**Table of density of states near the Fermi level, defect formation energy, maximum shift of a host atom and outward shift of the neighbours for point defects in crystals that contain indium**

This table collects density of states near the Fermi level, defect formation energy, maximum shift of a host atom and outward shift of the neighbours for 7 point defects in crystals that contain indium, all obtained from PBEsol calculations in VASP.

| crystal | crystal structure | defect | DOS within 0.4 eV of the Fermi level (states/eV per atom) | defect formation energy (eV) | max. shift of a host atom (Å) | mean outward shift of neighbours (Å) |
|---|---|---|---|---|---|---|
| TiVIn3Cu3 | P4mm | V vacancy, cell of 31 atoms | 0.7 | -0.578 | 0.36 | -0.1 |
| In2PN | R3m | P vacancy, cell of 27 atoms | 0.1 | 0.302 | 0.40 | -0.2 |
| In3Au2Sn | R3m | Au-on-In antisite (site 1 of 3), cell of 24 atoms | 0.3 | 0.311 | 0.10 | 0.0 |
| Al3InC3 | P-6m2 | C vacancy (5-fold site), cell of 27 atoms | 0.2 | 0.637 | 0.26 | 0.1 |
| GaIn2Sb3 | P3m1 | Sb-on-In antisite (site 1 of 2), cell of 24 atoms | 0.2 | 1.397 | 0.19 | 0.1 |
| LiInO | P4/mmm | In-on-Li antisite, cell of 24 atoms | 0.2 | 1.414 | 0.08 | 0.0 |
| ScTaInC | P6_3mc | Sc vacancy, +0.8% biaxial strain in the (0001) plane, cell of 31 atoms | 0.4 | 4.739 | 0.09 | 0.1 |

The extremes of maximum shift of a host atom are 0.40 Å for the P vacancy in In2PN and 0.08 Å for the In-on-Li antisite in LiInO. The maximum shift of a host atom and the defect formation energy tend to move in opposite directions. Where the maximum shift of a host atom is larger, the defect formation energy is mostly lower. The P vacancy in In2PN departs from the tendency relative to the V vacancy in TiVIn3Cu3: a larger maximum shift of a host atom (0.40 Å against 0.36 Å) with a higher defect formation energy (0.302 eV against -0.578 eV). All defects are neutral, and defect energies refer to atoms exchanged with the pure elements.